## Computed values of minimum optical phonon frequency, volume per atom, maximum zone-centre phonon frequency without LO shift and density of states near the Fermi level for crystals of the Cu3Au type

Below are 6 crystals of the Cu3Au type with their minimum optical phonon frequency, volume per atom, maximum zone-centre phonon frequency without LO shift and density of states near the Fermi level. All values are calculated, with AM05 in VASP 6.6.1.

| crystal | min. optical phonon at Γ (cm⁻¹) | volume per atom (Å³) | max. phonon at Γ, no LO shift (cm⁻¹) | DOS within 0.2 eV of the Fermi level (states/eV per atom) |
|---|---|---|---|---|
| Al3Co | 157.8 | 13.303 | 414 | 0.370 |
| AlIr3 | 102.5 | 13.881 | 275 | 1.014 |
| Co3Pt | 124.1 | 11.649 | 224 | 1.215 |
| InIr3 | 101.2 | 15.178 | 207 | 1.020 |
| GaIr3 | 87.4 | 14.022 | 199 | 1.113 |
| Ir3Pb | 71.9 | 15.857 | 173 | 1.283 |

As a rule, the density of states near the Fermi level falls as the maximum zone-centre phonon frequency without LO shift rises in this table, though not in every case. The tendency does not hold for Co3Pt and InIr3. The maximum zone-centre phonon frequency without LO shift of Co3Pt is higher (224 cm⁻¹ against 207 cm⁻¹), but its density of states near the Fermi level (1.215 states/eV per atom) is higher than that of InIr3 (1.020 states/eV per atom).